Calculated maximum shift of a host atom, maximum gap near the Fermi level and maximum atomic spin moment of point defects in crystals that contain aluminium

The table below lists the maximum shift of a host atom, maximum gap near the Fermi level and maximum atomic spin moment of 6 point defects in crystals that contain aluminium, as I calculated them with PBEsol in GPAW.

```
crystal   crystal structure                                                              defect  max. shift of a host atom (Å)  max. gap near the Fermi level (eV)  max. spin moment of an atom (μB)
Al3AsP2                C222          As-on-Al antisite (next to 2 As and 2 P), cell of 24 atoms                           0.14                               0.275                              0.01
AlH3                   Pnnm                           H vacancy (site 2 of 4), cell of 47 atoms                           0.24                               1.672                              0.09
Al4Bi2O9               Pbam                                        Bi vacancy, cell of 29 atoms                           0.59                               2.981                              0.29
Al3InN4               P-43m                                        Al vacancy, cell of 31 atoms                           0.32                               1.659                              0.21
Al2AsP                P-4m2                                         P vacancy, cell of 63 atoms                           0.25                               1.095                              0.04
AlP                   I-4m2  P vacancy, −2% biaxial strain in the (001) plane, cell of 31 atoms                           0.36                               0.354                              0.04
```

- I find that a larger maximum atomic spin moment usually goes with a larger maximum shift of a host atom here.
- The tendency does not hold for the H vacancy in AlH3 and the P vacancy in AlP. The maximum atomic spin moment of the H vacancy in AlH3 is larger (0.09 μB against 0.04 μB), but its maximum shift of a host atom (0.24 Å) is smaller than that of the P vacancy in AlP (0.36 Å).
- I split the table into the 3 crystals that contain phosphorus and the others. The mean maximum shift of a host atom is 0.25 Å for the first group and 0.38 Å for the second.
- In this table the largest maximum shift of a host atom belongs to the Bi vacancy in Al4Bi2O9, with 0.59 Å, and the smallest maximum shift of a host atom to the As-on-Al antisite in Al3AsP2, with 0.14 Å.